Work function, mean nearest-neighbour distance and surface energy of films with (110) faces that contain indium

The table below lists the work function, mean nearest-neighbour distance and surface energy of 9 films with (110) faces that contain indium, all calculated with PBEsol in VASP 6.6.1.

| crystal | crystal structure | film | work function (eV) | mean nearest-neighbour distance (Å) | surface energy (J/m²) |
|---|---|---|---|---|---|
| MgGaIn2(110) | I-4m2 | 4.4 Å | 4.009 | 3.0025 | 0.656 |
| InCo(110) | CsCl type | 4.3 Å | 4.384 | 2.6324 | 1.310 |
| In6Sn(110) | C2/m | 9.7 Å | 3.942 | 3.1335 | 0.449 |
| InN(110) | rock salt | 9.8 Å | 4.497 | 2.2457 | 1.656 |
| InNi(110) | CsCl type | 11.0 Å | 4.582 | 2.6404 | 1.087 |
| YInN2(110) | P4/mmm | 4.8 Å | 3.636 | 2.2703 | 0.912 |
| ScInAu2(110) | Heusler | 7.1 Å | 4.239 | 2.8615 | 1.108 |
| In2Pt(110) | antifluorite | 11.3 Å | 4.409 | 2.7334 | 1.006 |
| In2Ge(110) | antifluorite | 9.5 Å | 4.213 | 2.9064 | 0.485 |

On the whole, the mean nearest-neighbour distance goes down as the surface energy goes up: where the surface energy is higher, the mean nearest-neighbour distance tends to be smaller. ScInAu2(110) and YInN2(110) go against this. Although ScInAu2(110) has the higher surface energy of the two, 1.108 J/m² against 0.912 J/m², its mean nearest-neighbour distance is larger, 2.8615 Å against 2.2703 Å. Of the crystals in the table, InN(110) has the highest surface energy, at 1.656 J/m², and In6Sn(110) has the lowest surface energy, at 0.449 J/m².